This page collects 7 tin-doped crystals together with their substitution energy and distance to the site's neighbours, which we calculated with r2SCAN using VASP.

| crystal | crystal structure | defect | substitution energy (eV) | mean distance to neighbours (Å) |
|---|---|---|---|---|
| GaIn3Br3 | Pm-3m | Sn-doped, cell of 28 atoms | −0.7 | 3.066 |
| HgTe | zinc blende | Sn-doped, cell of 32 atoms | 0.7 | 2.717 |
| Al3GaBiAs3 | R3m | Sn-doped, cell of 32 atoms | 1.4 | 2.671 |
| BaCu4As2 | R-3m | Sn-doped, cell of 28 atoms | 1.0 | 2.654 |
| Al3SbAsP | P3m1 | Sn-doped, cell of 24 atoms | 2.3 | 2.598 |
| Sc5InN6 | P2/m | Sn-doped, cell of 24 atoms | 5.6 | 2.242 |
| Na3SbO4 | P-43n | Sn-doped, cell of 32 atoms | 2.5 | 1.967 |

Crystals with a higher substitution energy mostly have a smaller distance to the site's neighbours, although the trend is not strict. Sn-doped Al3GaBiAs3 and Sn-doped BaCu4As2 break the pattern: Sn-doped Al3GaBiAs3 has the higher substitution energy of the two (1.4 eV versus 1.0 eV), and still its distance to the site's neighbours (2.671 Å) is larger than that of Sn-doped BaCu4As2 (2.654 Å). Looking at the substitution energy, the values span from −0.7 eV for Sn-doped GaIn3Br3 to 5.6 eV for Sn-doped Sc5InN6. We consider only neutral defects, with energies taken for atoms exchanged with the pure elements.